### Computed band gap, density and volume per atom for crystals that contain scandium

The values in the table below are the band gap, density and volume per atom of 12 crystals that contain scandium, calculated with r2SCAN using VASP. I included the mean atomic mass, though it comes from the formula alone and not from the calculations.

| crystal | mean atomic mass (u) | band gap (eV) | density (g/cm³) | volume per atom (Å³) |
|---|---|---|---|---|
| ScNi2Pt3 (Cmmm) | 124.60 | 0.0 | 13.422 | 15.4 |
| ScAlIn4N6 (Pm) | 51.27 | 1.2 | 7.219 | 11.8 |
| Sc4Mn7Al (P-3m1) | 49.28 | 0.0 | 5.811 | 14.1 |
| Y2ScInN4 (Cccm) | 49.20 | 1.2 | 6.096 | 13.4 |
| BaScNbSnO6 (R3m) | 48.99 | 2.4 | 5.814 | 14.0 |
| Sc2GaInN4 (P2/m) | 41.31 | 2.0 | 6.072 | 11.3 |
| Rb2KScF6 (I4/m) | 36.90 | 7.5 | 3.373 | 18.2 |
| Sc2PbB2O7 (R32) | 35.89 | 4.6 | 3.541 | 16.8 |
| Sc2AlSi2 (P4/mbm) | 34.61 | 0.0 | 3.309 | 17.4 |
| YSc4N5 (Immm) | 33.88 | 0.4 | 4.637 | 12.1 |
| YScAl2N4 (Cmmm) | 30.48 | 1.3 | 4.594 | 11.0 |
| KScO2 (R-3m) | 29.01 | 4.2 | 3.505 | 13.7 |

The mean atomic mass follows the density fairly well, in the sense that crystals whose density is higher mostly have a higher mean atomic mass too. YSc4N5 and Rb2KScF6 go against the trend. With a density of 4.637 g/cm³, YSc4N5 lies above Rb2KScF6 at 3.373 g/cm³, while its mean atomic mass is lower, at 33.88 u against 36.90 u. The lower density of Rb2KScF6 compared with YSc4N5, despite its heavier atoms, comes down to volume. Each atom takes up 18.2 Å³, against 12.1 Å³ for YSc4N5, and since density is mean atomic mass over volume per atom, that is the whole explanation. A further case is Sc2GaInN4 set against Sc4Mn7Al. Even though the density of Sc2GaInN4 (6.072 g/cm³) is higher than that of Sc4Mn7Al (5.811 g/cm³), its mean atomic mass is lower, at 41.31 u compared with 49.28 u for Sc4Mn7Al. Sc4Mn7Al has the heavier atoms, yet it is less dense than Sc2GaInN4. This follows from its larger volume per atom, 14.1 Å³ against 11.3 Å³, since density is simply mean atomic mass over volume per atom. Of all the crystals in the table, ScNi2Pt3 has the highest density, at 13.422 g/cm³, while Sc2AlSi2 has the lowest, at 3.309 g/cm³.